This table contains calculated values of the density of states near the Fermi level and lattice parameter c for 8 crystals of space group I4/mmm. The calculations were made with HSE06 in VASP.

<table>
<tr><th>crystal</th><th>DOS within 0.2 eV of the Fermi level (states/eV per atom)</th><th>c (Å)</th></tr>
<tr><td>WSi2</td><td>0.0</td><td>7.789</td></tr>
<tr><td>NbAl3</td><td>0.1</td><td>8.581</td></tr>
<tr><td>TaAl3</td><td>0.1</td><td>8.523</td></tr>
<tr><td>NbSi2</td><td>0.2</td><td>8.192</td></tr>
<tr><td>Al2Cu</td><td>0.3</td><td>11.519</td></tr>
<tr><td>TiAl3</td><td>0.3</td><td>8.581</td></tr>
<tr><td>TiSi2</td><td>0.5</td><td>8.336</td></tr>
<tr><td>Al3W</td><td>0.5</td><td>8.232</td></tr>
</table>

The density of states near the Fermi level and the lattice parameter c do not appear to be related in any clear way here.